The densities of states near the Fermi level of 12 crystals of two elements were computed in SIESTA 5.4.2 at the LDA level and are listed here. The crystal structures were relaxed beforehand with PBE. No calculation enters the mean atomic mass, which the formula alone fixes.

```
crystal  structure  mean atomic mass (u)  DOS within 0.2 eV of the Fermi level (states/eV per atom)
ZrSi          Pnma                 59.65                                                        0.3
Sb4N5         I4/m                 61.90                                                        0.3
ZrN      rock salt                 52.62                                                        0.3
TaO2        rutile                 70.98                                                        0.4
Ta3Al5      P4/mmm                 84.72                                                        0.5
IrO2        rutile                 74.74                                                        0.5
Ta2Si       I4/mcm                129.99                                                        0.6
TaNi3         Pmmn                 89.26                                                        0.6
Co2Pd    CdI2 type                 74.76                                                        0.9
Co3Mo     P6_3/mmc                 68.19                                                        1.0
Fe4Pd3        R-3m                 77.52                                                        1.1
Ni3Pt5        Cmm2                143.93                                                        1.8
```

Crystals with a higher mean atomic mass mostly have a higher density of states near the Fermi level as well. The tendency fails for Ta3Al5 and Co3Mo. Although Ta3Al5 has the higher mean atomic mass, 84.72 u against 68.19 u, its density of states near the Fermi level of 0.5 states/eV per atom is lower than the 1.0 states/eV per atom of Co3Mo.